Here we have 12 crystals that contain sulfur. Their formation energy, mean nearest-neighbour distance and density were computed with PET-MAD-S 1.6+D3(BJ), using UPET.

| crystal | formation energy (eV/atom) | mean nearest-neighbour distance (Å) | density (g/cm³) |
|---|---|---|---|
| Pt2SnSe4S2 (C2) | −0.484 | 2.4701 | 7.323 |
| Bi2Sb2TeSe3S2 (Cm) | −0.318 | 2.7998 | 6.444 |
| BiSbTeS2 (P2/m) | −0.282 | 2.7806 | 6.258 |
| PtSnS4 (P2/m) | −0.573 | 2.4251 | 5.905 |
| MgZnHg2S4 (P3m1) | −0.802 | 2.4266 | 5.553 |
| Sn4Se5S3 (Cm) | −0.492 | 2.6355 | 5.371 |
| MoS2 (P6_3/mmc) | −1.072 | 2.4044 | 4.962 |
| GeSnTe2S2 (C2) | −0.283 | 2.3862 | 4.644 |
| Zn3SeS2 (P3m1) | −0.981 | 2.3449 | 4.630 |
| Ga4SeS3 (P3m1) | −0.800 | 2.3606 | 4.262 |
| LiSbS2 (C2/c) | −0.866 | 2.4984 | 3.853 |
| BeS (zinc blende) | −1.294 | 2.0971 | 2.401 |

If you compare crystals two at a time, the one with the higher formation energy mostly also has the higher density. Look at GeSnTe2S2 and PtSnS4 to see that the rule is not strict: GeSnTe2S2 has a higher formation energy (−0.283 eV/atom against −0.573 eV/atom), but a lower density (4.644 g/cm³ against 5.905 g/cm³).